## Table of density, minimum optical phonon frequency and volume per atom for crystals of space group P3m1 that contain germanium

Here the calculated density, minimum optical phonon frequency and volume per atom are shown for 12 crystals of space group P3m1 that contain germanium. The values come from PBE calculations carried out in VASP.

| crystal | density (g/cm³) | min. optical phonon at Γ (cm⁻¹) | volume per atom (Å³) |
|---|---|---|---|
| GeSn2Pb | 6.16 | 22.8 | 34.9 |
| GePb2C | 7.98 | 31.7 | 26.0 |
| Si2Ge3Sn3 | 4.79 | 33.2 | 27.3 |
| K2Ge2SbP | 3.52 | 37.6 | 29.5 |
| SiGe2Sn | 4.69 | 44.1 | 25.8 |
| SiGe5 | 4.67 | 53.7 | 23.2 |
| SiGe3 | 4.47 | 56.1 | 22.9 |
| CdGeSbN | 5.81 | 57.5 | 22.9 |
| BaGaGeH | 5.38 | 96.4 | 21.7 |
| SrGaGeH | 4.87 | 108.9 | 19.7 |
| Si5GeC6 | 3.66 | 120.4 | 10.8 |
| CaGaGeH | 4.25 | 135.0 | 17.9 |

The volume per atom mostly runs against the minimum optical phonon frequency, so that a higher minimum optical phonon frequency tends to come with a smaller volume per atom. This does not hold for K2Ge2SbP and GePb2C. Although K2Ge2SbP has the higher minimum optical phonon frequency of the two (37.6 cm⁻¹ against 31.7 cm⁻¹), its volume per atom is larger, at 29.5 Å³ against 26.0 Å³. The two ends of the minimum optical phonon frequency column are CaGaGeH, whose value of 135.0 cm⁻¹ is the highest, and GeSn2Pb, whose value of 22.8 cm⁻¹ is the lowest. The series CaGaGeH 135.0 cm⁻¹, SrGaGeH 108.9 cm⁻¹, BaGaGeH 96.4 cm⁻¹ differs only in one element, taken further down the same group each time. Along it, the minimum optical phonon frequency decreases at every step. Among the crystals, 3 contain gallium. Their mean minimum optical phonon frequency is 113.4 cm⁻¹, compared with 50.8 cm⁻¹ for the remaining ones.